# Overview of the band gap, ionisation energy and electron affinity of films with (100) faces

I computed the band gap, ionisation energy and electron affinity of 6 films with (100) faces at the PBE level with Quantum ESPRESSO 7.5, and the table below summarizes the values.

| crystal | crystal structure | film | band gap (eV) | ionisation energy (eV) | electron affinity (eV) |
|---|---|---|---|---|---|
| SnO2(100) | rutile | 14.5 Å | 1.2 | 7.952 | 6.8 |
| ScIn2N3(100) | Cmc2_1 | 16.0 Å | 1.1 | 5.391 | 4.3 |
| ZrO2(100) | – | 7 Å, O at the surface | 3.5 | 7.418 | 3.9 |
| YTaO4(100) | P2_1 | 15.5 Å | 3.0 | 6.758 | 3.7 |
| BaClF(100) | P4/nmm | 11.1 Å | 4.9 | 6.125 | 1.2 |
| BeO(100) | P4_2/mnm | 11.6 Å | 5.7 | 6.884 | 1.2 |

In this set, the band gap is largest for BeO(100) and smallest for ScIn2N3(100). Crystals with a larger band gap tend to have a smaller electron affinity, although the trend is not without exceptions. For SnO2(100) and ScIn2N3(100), the trend is reversed: SnO2(100) has the larger band gap of the two (1.2 eV and 1.1 eV), but the electron affinity of SnO2(100) (6.8 eV) is larger than that of ScIn2N3(100) (4.3 eV).